We calculated the elastic constant C12 and volume per atom of 8 crystals of space group P-6m2 with MACE-MPA-0 as implemented in MACE, and the table that follows reports the values obtained.

```
crystal	C12 (GPa)	volume per atom (Å³)
Sc2InP3	51.34	19.9
InSb2P3	59.72	27.6
CuAuSn2	66.87	21.6
NdFeAuSi3	145.50	16.5
Co3Cu	149.35	11.2
Co7Si4	205.54	11.4
Nb4CrN5	206.26	10.6
NbCrC2	218.35	10.0
```

A general tendency emerges from the data, in that a smaller volume per atom is usually found in crystals with a higher elastic constant C12. An exception to the trend appears when InSb2P3 is compared with Sc2InP3. The elastic constant C12 of InSb2P3, 59.72 GPa, is higher than that of Sc2InP3, 51.34 GPa, and still its volume per atom is larger, 27.6 Å³ against 19.9 Å³. Of all the crystals listed, InSb2P3 shows the largest volume per atom (27.6 Å³) and NbCrC2 the smallest (10.0 Å³).